### Crystals of space group R3 that contain oxygen: shear modulus and lattice parameter a

For 10 crystals of space group R3 that contain oxygen, this entry gives shear modulus and lattice parameter a as obtained from PBEsol calculations in the unnamed plane-wave code.

```
crystal      shear modulus (GPa)  a (Å)
ScAlBi2O6                  54.79  5.581
AlInO3                     86.00  5.251
Li7TaO6                    60.32  5.523
GaInO3                     71.43  5.346
LuGaO3                     67.45  5.419
SnSb2O6                    19.24  5.626
AlGaO3                    108.49  4.943
Sc2FeCoO6                  79.06  5.120
ScCrFeCoO6                 85.09  5.030
Zn4SiGe3O12               113.29  4.983
```

In most cases, a crystal whose lattice parameter a is larger has a lower shear modulus. Against the trend, AlInO3 combines a larger lattice parameter a than Sc2FeCoO6 (5.251 Å versus 5.120 Å) with a higher shear modulus (86.00 GPa versus 79.06 GPa).